# Formation energy and minimum direct gap across a set of crystals that contain zinc

Below are the formation energy and minimum direct gap of 8 crystals that contain zinc. All values come from calculations with r2SCAN in the unnamed code.

| crystal | formation energy (eV/atom) | minimum direct gap (eV) |
|---|---|---|
| Mg3Zn2O5 (Immm) | -2.40 | 3.774 |
| MgZn3SeS3 (R3m) | -1.11 | 2.623 |
| ZnAlInO4 (R3m) | -2.29 | 2.419 |
| MgZn3O4 (R3m) | -1.93 | 1.565 |
| Zn2CdSe3 (P6_3mc) | -0.79 | 1.357 |
| Zn3P2 (P4_2/nmc) | -0.27 | 0.684 |
| ZnGaAgSe3 (Cm) | -0.62 | 0.586 |
| ZnSn2Pb3Te6 (C2/m) | -0.35 | 0.575 |

In general, a higher formation energy goes with a smaller minimum direct gap in this table. Compare MgZn3SeS3 and ZnAlInO4. Although the formation energy of MgZn3SeS3 is higher (-1.11 eV/atom against -2.29 eV/atom), its minimum direct gap (2.623 eV) is larger than the 2.419 eV of ZnAlInO4. Among these crystals, Zn3P2 has the highest formation energy, at -0.27 eV/atom, while Mg3Zn2O5 has the lowest, at -2.40 eV/atom. Averaged over the 3 crystals that contain oxygen, the formation energy comes to -2.21 eV/atom. For the others the mean is -0.63 eV/atom.